This table collects the maximum atomic spin moment and maximum gap near the Fermi level of 12 carbon-doped crystals that contain nitrogen. The values come from PBE calculations carried out in GPAW 26.7.0. The geometries come from an earlier relaxation with PBEsol.

```
crystal     crystal structure                            defect  max. spin moment of an atom (μB)  max. gap near the Fermi level (eV)
Ge2SiN4                    Pm         C-doped, cell of 28 atoms                             0.243                               2.032
Ge3Sn3N8                   R3         C-doped, cell of 28 atoms                             0.236                               0.644
Si2GeN4                P2_1/m         C-doped, cell of 28 atoms                             0.233                               2.005
Si3N4                  P6_3/m         C-doped, cell of 42 atoms                             0.228                               2.811
Si3Ge3N8                   Pm         C-doped, cell of 28 atoms                             0.226                               2.169
Li4NF                  I4_1/a         C-doped, cell of 48 atoms                             0.200                               1.256
MgSiN2                 Pna2_1         C-doped, cell of 32 atoms                             0.195                               3.085
BN                          –  C-doped, sheet, cell of 32 atoms                             0.184                               3.449
Ge2SnN4                  Imma         C-doped, cell of 28 atoms                             0.164                               0.310
GaAlN2                   P3m1         C-doped, cell of 36 atoms                             0.147                               2.650
TaNO                   P2_1/c         C-doped, cell of 24 atoms                             0.142                               1.162
Al3Ga3P2N4                 Cm         C-doped, cell of 36 atoms                             0.134                               2.184
```

C-doped BN shows the largest maximum gap near the Fermi level of the set, 3.449 eV, and C-doped Ge2SnN4 the smallest, 0.310 eV. The maximum gap near the Fermi level and the maximum atomic spin moment show no evident connection here. For the 5 entries that contain germanium, the mean maximum gap near the Fermi level comes to 1.432 eV. For the rest it is 2.371 eV. With almost equal maximum gaps near the Fermi level, 2.169 eV for C-doped Si3Ge3N8 and 2.184 eV for C-doped Al3Ga3P2N4, the two crystals still differ markedly in maximum atomic spin moment: 0.226 μB against 0.134 μB.